### Computed band gap, surface energy and electron affinity across films with (001) faces that contain oxygen

The table below lists the calculated band gap, surface energy and electron affinity of 10 films with (001) faces that contain oxygen. All values were obtained with PBEsol in Quantum ESPRESSO 7.5.

| crystal | crystal structure | film | band gap (eV) | surface energy (J/m²) | electron affinity (eV) |
|---|---|---|---|---|---|
| PbO2(001) | rutile | 3.4 Å | 1.12 | 0.814 | 6.70 |
| MgTa2O6(001) | P4_2/mnm | 4.6 Å | 1.60 | 2.817 | 5.71 |
| SiO2(001) | rutile | 8.0 Å | 2.56 | 2.757 | 4.21 |
| WPbO4(001) | I4_1/a | 14.9 Å | 3.05 | 0.303 | 4.03 |
| CaSeO4(001) | I4_1/a | 5.8 Å | 3.66 | 0.406 | 3.90 |
| NaVO3(001) | C2/c | 11.1 Å | 3.00 | 0.451 | 3.87 |
| ZrTiO4(001) | C2/m | 14.4 Å | 2.63 | 1.296 | 3.66 |
| Mg2ZnO3(001) | Immm | 4.5 Å | 0.44 | 2.330 | 3.46 |
| Ba2ZnO3(001) | C2/c | 18.7 Å | 2.46 | 0.783 | 1.71 |
| Ba2SnO4(001) | I4/mmm | 6.6 Å | 2.37 | 0.535 | 1.33 |

When the crystals are compared pairwise, the one with the higher surface energy mostly has the smaller band gap. Against this trend, SiO2(001) has a higher surface energy than PbO2(001) (2.757 J/m² versus 0.814 J/m²), and still the band gap of SiO2(001) is larger: 2.56 eV against 1.12 eV. The comparison of ZrTiO4(001) with Ba2SnO4(001) also runs against the tendency. Although the surface energy of ZrTiO4(001) is higher (1.296 J/m² against 0.535 J/m²), its band gap of 2.63 eV is larger than the 2.37 eV found for Ba2SnO4(001). The highest surface energy in the table belongs to MgTa2O6(001), at 2.817 J/m², and the lowest to WPbO4(001), at 0.303 J/m².